For 13 crystals of space group P31m, the table gives the band gap and formation energy. These are calculated values, obtained with r2SCAN in VASP 6.6.1.

| crystal | band gap (eV) | formation energy (eV/atom) |
|---|---|---|
| Al5GaN6 | 4.433 | -1.522 |
| HfTaN | 0.000 | -1.254 |
| TaNbN | 0.000 | -1.065 |
| TaNb5C3N3 | 0.000 | -0.997 |
| ZrRuSb | 0.000 | -0.641 |
| Cd3Te2Se | 0.897 | -0.614 |
| Zn2CdHg3Se3S3 | 0.527 | -0.517 |
| Al3B3Sb2PN3 | 0.000 | -0.477 |
| Nb5SiC6 | 0.000 | -0.353 |
| PtPb2 | 0.000 | -0.219 |
| Si6Ge5Sn | 0.487 | 0.055 |
| Si6GeSn5 | 0.339 | 0.125 |
| Si3Ge6SnPb2 | 0.000 | 0.216 |

The formation energy is highest for Si3Ge6SnPb2, with 0.216 eV/atom, and lowest for Al5GaN6, with -1.522 eV/atom. Across the table, the band gap does not follow the formation energy in any obvious way. Taking only the 3 crystals that contain germanium, the mean formation energy is 0.132 eV/atom. The remaining crystals average -0.766 eV/atom.